Results for crystals of space group P-43m: density, transverse speed of sound and elastic constant C44

For 14 crystals of space group P-43m, the density, transverse speed of sound and elastic constant C44 were calculated in the unnamed plane-wave code at the r2SCAN level and are listed in the table.

| crystal | density (g/cm³) | transverse speed of sound (km/s) | C44 (GPa) |
|---|---|---|---|
| Si7Sn | 3.01 | 4.450 | 71.0 |
| Ge7Sn | 5.35 | 2.987 | 58.3 |
| BeCu3S4 | 4.13 | 2.838 | 41.6 |
| B4PN3 | 3.29 | 9.142 | 309.5 |
| Al4PN3 | 2.98 | 5.686 | 131.2 |
| FeCu3S4 | 4.11 | 2.372 | 20.3 |
| In4PN3 | 6.19 | 2.688 | 62.2 |
| Ga4PN3 | 5.47 | 4.036 | 119.3 |
| SiGe4Sn3 | 5.25 | 2.791 | 50.4 |
| CrReO4 | 5.99 | 1.584 | 17.6 |
| Sn5C3 | 6.44 | 2.562 | 50.3 |
| Si7Ge | 2.73 | 4.963 | 80.2 |
| SiSn3C4 | 6.22 | 4.183 | 142.2 |
| FeCu3Se4 | 5.53 | 1.784 | 17.3 |

Crystals with a higher elastic constant C44 mostly have a higher transverse speed of sound as well. In4PN3 and BeCu3S4 break the pattern. In4PN3 has the higher elastic constant C44, 62.2 GPa to 41.6 GPa, but its transverse speed of sound is lower, 2.688 km/s to 2.838 km/s. The elastic constant C44 is highest for B4PN3 and lowest for FeCu3Se4, with values of 309.5 GPa and 17.3 GPa. Crystals that contain phosphorus (4 of them) average 155.6 GPa in elastic constant C44, compared with 54.9 GPa for the remaining entries.